## Table of change in volume per atom and maximum gap near the Fermi level for point defects in crystals that contain silicon

Below are the change in volume per atom and maximum gap near the Fermi level for 12 point defects in crystals that contain silicon. All values were calculated with PBE using Quantum ESPRESSO 7.5.

| crystal | crystal structure | defect | change in volume (%) | max. gap near the Fermi level (eV) |
|---|---|---|---|---|
| Si5Ge | Imm2 | P-doped, cell of 30 atoms | -0.8 | 0.59 |
| Si5SnC6 | P3m1 | 16.7% N | -0.8 | 0.62 |
| Ti2Pt2SiGe | P-4m2 | As-doped, cell of 24 atoms | 0.2 | 0.86 |
| SiC | Imm2 | 6.25% N, +2.25% biaxial strain in the (110) plane | -0.5 | 0.95 |
| SiPbO3 | cubic perovskite | N-doped, cell of 40 atoms | 0.0 | 1.10 |
| ZrSi5C6 | R3 | 16.7% N | -0.3 | 1.13 |
| SiS2 | I-42d | 25% As | 2.1 | 1.29 |
| SnSiO4 | P2 | 8.33% N | 0.6 | 1.70 |
| Si2GeN4 | Pm | 8.33% Sb | 3.1 | 1.88 |
| SiGe3O8 | P2/m | 16.7% Al | -0.4 | 2.41 |
| Si3GeO8 | Pmmm | 4.17% Cl | 6.3 | 2.80 |
| SiO2 | P4_12_12 | 25% Sb | 9.3 | 3.31 |

Of all the crystals listed, SiO2 with 25% Sb has the largest maximum gap near the Fermi level (3.31 eV) and P-doped Si5Ge the smallest (0.59 eV). In most cases, a crystal with a larger maximum gap near the Fermi level also has a larger change in volume per atom. Against this tendency, SiGe3O8 with 16.7% Al has a larger maximum gap near the Fermi level than As-doped Ti2Pt2SiGe (2.41 eV against 0.86 eV) and still a smaller change in volume per atom (-0.4 % against 0.2 %). Averaged over the 5 crystals that contain oxygen, the maximum gap near the Fermi level is 2.26 eV, compared with 1.05 eV for the rest.